# Table of formation energies for crystals of space group P3m1 that contain arsenic

What follows is a table of formation energies for 6 crystals of space group P3m1 that contain arsenic, computed with GPAW at the PBE level. The column with the mean atomic mass is taken from the formula of each crystal rather than from the calculations.

| crystal | formation energy (eV/atom) | mean atomic mass (u) |
|---|---|---|
| In3B3AsN5 | 0.3058 | 43.49 |
| In3B3Sb5As | 0.2817 | 88.38 |
| In3SbAsN | 0.1681 | 92.52 |
| AlSb2As3 | -0.0164 | 82.54 |
| Al3GaSb2As2 | -0.2603 | 68.00 |
| AlIn5As6 | -0.2676 | 87.55 |

Among the crystals listed, the highest formation energy belongs to In3B3AsN5 (0.3058 eV/atom) and the lowest formation energy to AlIn5As6 (-0.2676 eV/atom). There is no evident connection between the mean atomic mass and the formation energy of the crystals listed here. The 3 crystals that contain aluminium have a mean formation energy of -0.1814 eV/atom, compared with 0.2519 eV/atom for the rest. With mean atomic masses of 88.38 u and 87.55 u, In3B3Sb5As and AlIn5As6 are almost alike in this respect, yet their formation energies differ clearly, at 0.2817 eV/atom and -0.2676 eV/atom.